For 14 single layers we collect here the ionisation energy, minimum direct gap and electron affinity, obtained from calculations with HSEsol in VASP. Before these calculations, all structures were relaxed with PBEsol.

| crystal | ionisation energy (eV) | minimum direct gap (eV) | electron affinity (eV) |
|---|---|---|---|
| ZrHfSnSe6 | 6.3 | 1.2 | 5.61 |
| ZrS2 | 7.0 | 2.5 | 5.12 |
| HfS2 | 6.9 | 2.9 | 4.99 |
| SnPHS3 | 6.3 | 3.0 | 3.50 |
| PbSb2Te4 | 5.4 | 1.3 | 4.32 |
| TiS2 | 6.0 | 1.0 | 5.53 |
| GeTe | 4.2 | 1.0 | 3.38 |
| GeC | 5.4 | 2.8 | 2.51 |
| Bi2S3 | 6.4 | 2.2 | 4.29 |
| ScCl3 | 9.1 | 5.5 | 3.64 |
| BiSbS3 | 6.4 | 1.4 | 5.16 |
| BAs | 5.2 | 1.2 | 4.06 |
| In2SeS | 6.7 | 2.7 | 4.14 |
| SnO2 | 9.7 | 4.9 | 5.41 |

The minimum direct gap and the ionisation energy broadly go together: where the minimum direct gap is larger, the ionisation energy is usually higher as well. One exception is SnPHS3: its minimum direct gap of 3.0 eV is larger than that of ZrS2 (2.5 eV), but its ionisation energy, 6.3 eV, is lower than the 7.0 eV of ZrS2.